# Crystals of space group I4/mmm: density and volume per atom

Entries: 9 crystals of space group I4/mmm. For each, density and volume per atom as calculated with r2SCAN (VASP 6.6.1).

```
crystal     density (g/cm³)  volume per atom (Å³)
Co5Ni4                  9.2                 10.60
Sn4PbSe5                6.5                 27.69
Mg2CuCl2O2              3.3                 15.48
Ge3Te2S                 5.7                 24.44
Ba2CuCl2O2              5.2                 19.96
Ca2NbO4                 4.2                 13.51
Y2MgO4                  5.3                 11.90
Ni9Sn2Sb                9.8                 12.59
Cu5Cl4F                 4.8                 16.53
```

Sn4PbSe5 has the largest volume per atom in the table, 27.69 Å³. Co5Ni4 has the smallest, 10.60 Å³. Volume per atom and density show no consistent trend here. The density follows from two quantities, the mean atomic mass in u and the volume per atom in Å³. Their ratio times 1.6605 is the density in g/cm³.